**Crystals of four elements compared by volume per atom and density**

For 13 crystals of four elements we calculated volume per atom and density with rev-vdW-DF2, using Quantum ESPRESSO, and collected the results in the table. The mean atomic mass needs no calculation, since the formula already fixes it.

\begin{tabular}{lrrrr}
\hline
crystal & structure & volume per atom (Å³) & mean atomic mass (u) & density (g/cm³) \\
\hline
Ta3Ge2Pb3C4 & P3m1 & 19.174 & 113.1 & 9.8 \\
Hf3Ge2Pb3C4 & P3m1 & 20.109 & 112.5 & 9.3 \\
Bi2TeSeS & C2/m & 29.874 & 131.3 & 7.3 \\
WSnTe2S2 & P-6m2 & 23.955 & 103.6 & 7.2 \\
NbWP2Br2 & P-6m2 & 19.390 & 83.1 & 7.1 \\
Mo2Te2SeS & P3m1 & 22.092 & 93.0 & 7.0 \\
Zr2TiWSe8 & C2/m & 22.722 & 87.2 & 6.4 \\
GeSnTeSe & Pm & 27.780 & 99.5 & 5.9 \\
MoSnSe2S2 & P-6m2 & 21.447 & 72.8 & 5.6 \\
Cd2Si2P3I3 & Cm & 25.248 & 75.5 & 5.0 \\
GeSnSe2S2 & C2/m & 23.460 & 68.9 & 4.9 \\
InB3As2N2 & Pmm2 & 14.614 & 40.6 & 4.6 \\
ZnCdSeS & P-6m2 & 26.200 & 72.2 & 4.6 \\
\hline
\end{tabular}

The volume per atom ranges from 14.614 Å³ for InB3As2N2 up to 29.874 Å³ for Bi2TeSeS. We see no clear relation between the volume per atom and the mean atomic mass here. For the 4 crystals that contain tellurium, the mean volume per atom is 25.925 Å³. For all other crystals it is 21.374 Å³.